A table of change in volume per atom and substitution energy for point defects in crystals that contain iridium

Collected here are 14 point defects in crystals that contain iridium together with their change in volume per atom and substitution energy, as calculated in the unnamed plane-wave code with PBEsol.

```
crystal        crystal structure                      defect  change in volume (%)  substitution energy (eV)
IrSn2                   fluorite  Bi-doped, cell of 24 atoms                 1.183                      0.57
IrO2                    P4_2/mnm   F-doped, cell of 24 atoms                 1.102                      0.59
Ti2PtIrSi4                    Pm  Hf-doped, cell of 32 atoms                 1.081                      0.36
Al4NiPtIrRu                 Pmmm  Ag-doped, cell of 32 atoms                 0.695                      1.99
VIr                       P4/mmm  Mo-doped, cell of 32 atoms                 0.568                      0.45
FeIr4                       I4/m  Zn-doped, cell of 30 atoms                 0.520                      0.13
IrGe4                     P3_121  Pt-doped, cell of 30 atoms                 0.393                     -0.02
TaCo4Ir                    F-43m  Fe-doped, cell of 24 atoms                 0.228                     -0.15
VIr3                  Cu3Au type  Pt-doped, cell of 32 atoms                 0.195                      0.09
Nb3Ir                      Pm-3n  Pd-doped, cell of 32 atoms                 0.154                      1.04
Co2NiIrSi4                    Pm  Fe-doped, cell of 32 atoms                -0.514                      0.22
TiIr3                 Cu3Au type  Mn-doped, cell of 32 atoms                -0.582                      2.47
HfTiIr2Si4                    Pm  Co-doped, cell of 32 atoms                -0.690                      0.62
Ti2Al2RhIrRu2               I4mm  Co-doped, cell of 32 atoms                -0.798                      0.96
```

- In this table, the change in volume per atom and the substitution energy show no clear relation to each other.
- The change in volume per atom ranges from -0.798 % for Co-doped Ti2Al2RhIrRu2 up to 1.183 % for Bi-doped IrSn2.
- If we separate the 4 crystals that contain titanium from the rest, their mean change in volume per atom is -0.247 %, compared with 0.452 % for the rest.

All defects considered here are neutral, with energies given for atoms exchanged with the pure elements.